Below are the lattice parameter a, lattice parameter b and minimum direct gap of 10 crystals of space group P2/m. None of these numbers are measured. They come from rVV10 calculations done in the unnamed plane-wave code.

```
crystal	a (Å)	b (Å)	minimum direct gap (eV)
GePbI2Br2	6.62	4.3163	1.758
GeSnI2Br2	6.64	4.2904	1.576
PtSnS4	5.44	3.6903	1.087
HfPtS4	5.74	3.6516	0.903
ZrPtS4	5.75	3.6694	0.834
HfPtSe2S2	6.00	3.7258	0.693
SnSeS	5.97	3.8393	0.659
Pt3SnSe4S4	6.48	3.7405	0.576
As4Te4SeS	6.97	4.0226	0.356
PtGeSe2S2	5.55	3.6704	0.241
```

For these crystals, knowing the lattice parameter b does not help much in guessing the minimum direct gap. PtSnS4 and PtGeSe2S2 have nearly the same lattice parameter b (3.6903 Å and 3.6704 Å), but their minimum direct gaps differ clearly, at 1.087 eV and 0.241 eV. The mean minimum direct gap is 0.505 eV for the 5 crystals that contain selenium and 1.232 eV for all the others.